### Calculated minimum direct gap, electron affinity and ionisation energy of films that contain titanium

Below are minimum direct gap, electron affinity and ionisation energy of 11 films that contain titanium, calculated with r2SCAN using the unnamed plane-wave code. Before these calculations, all structures had been relaxed with PBEsol.

| crystal | crystal structure | film | minimum direct gap (eV) | electron affinity (eV) | ionisation energy (eV) |
|---|---|---|---|---|---|
| CdTiO3(10-11) | R-3 | 17.3 Å | 3.41 | 3.1 | 6.428 |
| ZrTiPb2O6(010) | Amm2 | 12.0 Å | 2.89 | 2.8 | 5.681 |
| HfTiO4(001) | P2/c | 10.1 Å | 2.64 | 3.7 | 6.301 |
| TiSiN2O(010) | Cc | 5.8 Å | 2.32 | 3.1 | 5.402 |
| TiO2(110) | – | 10 Å, O at the surface | 1.76 | 6.0 | 7.757 |
| Ti3O5(001) | Cmcm | 5.0 Å | 1.28 | 3.7 | 4.875 |
| Hf2TiSi3C6(11-20) | – | 10 Å, Ti at the surface | 1.02 | 3.4 | 4.162 |
| TiWO4(100) | Imm2 | 4.0 Å | 0.85 | 3.9 | 4.629 |
| TiCdCu2S4(100) | I-42m | 8.2 Å | 0.85 | 5.6 | 6.276 |
| HfTiSe4(010) | Pc | 19.4 Å | 0.68 | 5.5 | 5.957 |
| HfTiCo2Sb2(11-20) | R3m | 8.4 Å | 0.34 | 4.0 | 4.268 |

At the top of the range in electron affinity stands TiO2(110) with 6.0 eV. At the bottom stands ZrTiPb2O6(010) with 2.8 eV. As a rule, the entries with a larger electron affinity are those with a smaller minimum direct gap. The trend does not hold for TiO2(110) and TiWO4(100). Although the electron affinity of TiO2(110) is larger (6.0 eV versus 3.9 eV), its minimum direct gap is larger (1.76 eV versus 0.85 eV).